**Values of lattice parameter a and density of states near the Fermi level in crystals of space group Pmmm that contain mercury**

Below you will find 6 crystals of space group Pmmm that contain mercury, each with its lattice parameter a and density of states near the Fermi level as calculated in VASP with PBE.

| crystal | a (Å) | DOS within 0.2 eV of the Fermi level (states/eV per atom) |
|---|---|---|
| MgZnHg2O4 | 3.345 | 0.15 |
| Hg2Sn2TeSe3 | 4.271 | 0.27 |
| Mn2Al4NiHg | 2.861 | 0.48 |
| Mn2HgGe | 2.896 | 0.74 |
| Mn2HgSn | 3.116 | 0.80 |
| Fe3Ni4Hg | 3.647 | 0.81 |

Hg2Sn2TeSe3 has the largest lattice parameter a in the table, at 4.271 Å. The smallest lattice parameter a belongs to Mn2Al4NiHg, at 2.861 Å. If you sort the crystals by density of states near the Fermi level, the lattice parameter a jumps around without any clear trend.